Using r2SCAN in GPAW, the effective electron mass, minimum direct gap and effective hole mass were calculated for 16 crystals of space group P3m1, and these values make up the table below. All calculations were done on structures that had previously been relaxed with PBEsol. The mean atomic mass is included for comparison, and it is obtained from the chemical formula rather than from the calculations.

| crystal | electron mass (mₑ) | mean atomic mass (u) | minimum direct gap (eV) | hole mass (mₑ) |
|---|---|---|---|---|
| CsTiTlCl6 | 2.443 | 66.43 | 2.5 | 1.816 |
| CsHfTlF6 | 1.024 | 69.97 | 6.5 | 2.885 |
| LaScO3 | 1.015 | 46.37 | 4.2 | 2.019 |
| AlBN2 | 0.493 | 16.45 | 5.6 | 0.803 |
| YScGaN3 | 0.376 | 40.93 | 2.2 | 0.680 |
| Al5InP6 | 0.336 | 36.30 | 2.5 | 0.403 |
| Cd3PbSeS3 | 0.312 | 89.95 | 1.5 | 0.467 |
| Pb4TeSeS2 | 0.237 | 137.44 | 1.3 | 0.428 |
| AlGa2N3 | 0.222 | 34.74 | 3.0 | 0.484 |
| BeCd3Se2S2 | 0.166 | 71.04 | 1.4 | 0.422 |
| MgZn2Te3 | 0.136 | 89.64 | 2.0 | 0.282 |
| Al2SbAs | 0.136 | 62.66 | 0.8 | 0.266 |
| MgCd2Te3 | 0.127 | 105.32 | 1.7 | 0.280 |
| AlGa2Sb3 | 0.049 | 88.62 | 0.7 | 0.104 |
| MgHg2Te3 | 0.037 | 134.71 | 0.4 | 0.094 |
| HgCdTe2 | 0.034 | 142.05 | 0.3 | 0.096 |

The two ends of the range of minimum direct gap are CsHfTlF6, with the largest minimum direct gap of 6.5 eV, and HgCdTe2, with the smallest minimum direct gap of 0.3 eV. In most cases, the crystals with a larger effective hole mass are also the ones whose minimum direct gap is larger, so the two properties tend to rise together. When Cd3PbSeS3 and Al5InP6 are compared, the tendency is reversed: Cd3PbSeS3 has the larger effective hole mass, 0.467 mₑ against 0.403 mₑ, yet its minimum direct gap is smaller, 1.5 eV against 2.5 eV. The crystals Pb4TeSeS2 and MgZn2Te3 break the pattern as well, since Pb4TeSeS2 combines the larger effective hole mass of the two (0.428 mₑ vs. 0.282 mₑ) with a smaller minimum direct gap (1.3 eV vs. 2.0 eV). Taking only the 5 crystals that contain tellurium, the mean minimum direct gap is 1.1 eV, while for the remaining crystals it is 2.8 eV.